The table below lists the formation energy, lattice parameter a and density of 12 crystals of space group P-62m that contain nitrogen, calculated with PET-OMAD-S in UPET 0.3.1.

| crystal | formation energy (eV/atom) | a (Å) | density (g/cm³) |
|---|---|---|---|
| Hf3S3N2 | -0.781 | 6.7171 | 8.929 |
| ZrNb2N3 | -1.543 | 5.2297 | 8.146 |
| TaNb5N6 | -1.332 | 5.1214 | 9.664 |
| Nb2VN3 | -1.285 | 5.0214 | 7.885 |
| Nb2MoN3 | -1.018 | 5.0733 | 8.770 |
| Ta2WN3 | -1.097 | 5.1796 | 14.712 |
| ZrTa2N3 | -1.436 | 5.2270 | 11.835 |
| NbAlWN3 | -0.885 | 4.9844 | 9.011 |
| NbN | -1.293 | 5.2041 | 7.854 |
| Re3S3N2 | 0.550 | 6.5597 | 11.450 |
| TaNb3V2N6 | -1.330 | 4.9749 | 8.973 |
| TaN | -1.325 | 5.1866 | 14.393 |

The density and the lattice parameter a vary largely independently of each other in these data. NbN shows the lowest density (7.854 g/cm³), and Ta2WN3 the highest (14.712 g/cm³).